**Calculated volume per atom and shear modulus of crystals that contain oxygen**

Below are the volume per atom and shear modulus of 12 crystals that contain oxygen. These were computed, not measured. We used SevenNet-l3i5 as run in SevenNet.

```
crystal      structure  volume per atom (Å³)  shear modulus (GPa)
Mg8ZnCdO10        R-3m                  10.1                   84
ZrSiO4            Cmmm                  10.7                  120
TiIrO4            Cmmm                  10.9                   77
LuGa3O6             R3                  10.9                   66
Hf2GeSnO8           P2                  11.6                   71
Li2NbBiO6          R-3                  11.7                   65
Mg2BiSb3O12       Cmm2                  12.1                   78
Ba2AlSbO6       P4/mmm                  13.3                   99
YGaCu2O4          Imm2                  13.5                   41
SrZr2PbO6         Pmm2                  15.1                   51
Mg3SnO           Pm-3m                  16.1                   31
LaScAu2O4         C2/m                  16.9                   25
```

- The highest shear modulus belonged to ZrSiO4. It came to 120 GPa. The lowest belonged to LaScAu2O4, at 25 GPa.
- We saw a tendency in the table. Where the volume per atom was larger, the shear modulus was mostly lower.
- Compare Ba2AlSbO6 with LuGa3O6. The volume per atom of Ba2AlSbO6 was 13.3 Å³, that of LuGa3O6 was 10.9 Å³. The shear modulus came to 99 GPa and 66 GPa. So the shear modulus of Ba2AlSbO6 was higher, against the tendency.
- Compare Ba2AlSbO6 with YGaCu2O4. Their volume per atom values were close, 13.3 Å³ and 13.5 Å³. Their shear modulus values, 99 GPa and 41 GPa, were clearly apart.